Films with (100) faces compared by mean nearest-neighbour distance, density of states near the Fermi level and work function

For 15 films with (100) faces, the table gives mean nearest-neighbour distance, density of states near the Fermi level and work function. The values come from PBE calculations that I run in Quantum ESPRESSO.

\begin{tabular}{lrrrrr}
\hline
crystal & crystal structure & film & mean nearest-neighbour distance (Å) & DOS within 0.2 eV of the Fermi level (states/eV per atom) & work function (eV) \\
\hline
Ca3Mg2N10(100) & – & 9 Å, Mg at the surface & 1.609 & 0.59 & 2.908 \\
Co2SeC(100) & Pmn2\_1 & 7.0 Å & 1.932 & 0.54 & 5.140 \\
RuWN(100) & P4/nmm & 4.2 Å & 2.013 & 0.70 & 4.627 \\
TaWN2(100) & Imm2 & 4.4 Å & 2.107 & 0.89 & 4.058 \\
IrSi(100) & Pnma & 11.1 Å & 2.393 & 0.64 & 4.950 \\
Fe2CoNi(100) & I-4m2 & 7.0 Å & 2.443 & 1.05 & 4.402 \\
Al2NiPt(100) & Pmn2\_1 & 8.3 Å & 2.493 & 0.45 & 4.751 \\
HfPtSi2(100) & Pmn2\_1 & 4.1 Å & 2.507 & 0.43 & 4.482 \\
NbNi3(100) & I4/mmm & 5.5 Å & 2.508 & 1.21 & 4.451 \\
NiPd(100) & C2/m & 17.4 Å & 2.543 & 1.63 & 5.027 \\
TiCu(100) & Pnma & 7.8 Å & 2.571 & 1.48 & 3.573 \\
TiMo(100) & Cmmm & 11.1 Å & 2.624 & 1.36 & 3.659 \\
MnCuSb(100) & – & 8 Å, Mn at the surface & 2.631 & 0.78 & 4.209 \\
CuAgSb(100) & – & 8 Å, Ag at the surface & 2.671 & 0.40 & 4.421 \\
Sn(100) & I4\_1/amd & 11.9 Å & 3.009 & 0.51 & 4.084 \\
\hline
\end{tabular}

The mean nearest-neighbour distance ranges from 1.609 Å for Ca3Mg2N10(100) up to 3.009 Å for Sn(100). Sorting by mean nearest-neighbour distance does not bring the work function into any clear order in this set.